Using r2SCAN in GPAW 26.7.0, we calculated the formation energies of 17 crystals of space group P2/m, and the results are listed below. For mean atomic mass, the formula is all that is needed, so this column is not a calculated property.

<table>
<tr><th>crystal</th><th>formation energy (eV/atom)</th><th>mean atomic mass (u)</th></tr>
<tr><td>NbVMo2Se8</td><td>-0.564</td><td>80.63</td></tr>
<tr><td>Y6ScAlN8</td><td>-1.814</td><td>44.84</td></tr>
<tr><td>TaW3Si8</td><td>-0.313</td><td>79.76</td></tr>
<tr><td>YSc5N6</td><td>-2.122</td><td>33.14</td></tr>
<tr><td>HfTiTa2N4</td><td>-1.451</td><td>80.54</td></tr>
<tr><td>TiRe7</td><td>0.039</td><td>168.92</td></tr>
<tr><td>HfTa2NbC4</td><td>-0.849</td><td>85.17</td></tr>
<tr><td>NbVMo2O8</td><td>-2.317</td><td>38.65</td></tr>
<tr><td>VWCN</td><td>-0.520</td><td>65.20</td></tr>
<tr><td>Ti3Nb2Ru5</td><td>-0.602</td><td>83.48</td></tr>
<tr><td>Sn6Te5Se</td><td>-0.275</td><td>119.10</td></tr>
<tr><td>CuAu3Sn2Sb2</td><td>-0.044</td><td>141.92</td></tr>
<tr><td>Pb8Se5S3</td><td>-0.671</td><td>134.29</td></tr>
<tr><td>Sc5AlN6</td><td>-2.000</td><td>27.98</td></tr>
<tr><td>W3MoSi8</td><td>-0.343</td><td>72.68</td></tr>
<tr><td>ScCdS2Cl</td><td>-1.380</td><td>51.39</td></tr>
<tr><td>Zr6CN5</td><td>-1.833</td><td>52.45</td></tr>
</table>

Of all entries, TiRe7 has the highest formation energy at 0.039 eV/atom, and NbVMo2O8 has the lowest formation energy at -2.317 eV/atom. Crystals with a higher formation energy tend to have a higher mean atomic mass as well, though there are exceptions. Exceptions exist. For TaW3Si8, the formation energy is -0.313 eV/atom and the mean atomic mass 79.76 u, for Pb8Se5S3 they are -0.671 eV/atom and 134.29 u, so the formation energy of TaW3Si8 is higher while its mean atomic mass is lower. The same happens with W3MoSi8 and HfTa2NbC4: W3MoSi8 has a higher formation energy than HfTa2NbC4 (-0.343 eV/atom vs. -0.849 eV/atom) but a lower mean atomic mass (72.68 u vs. 85.17 u). The 4 crystals that contain scandium have a mean formation energy of -1.829 eV/atom. The rest average -0.749 eV/atom.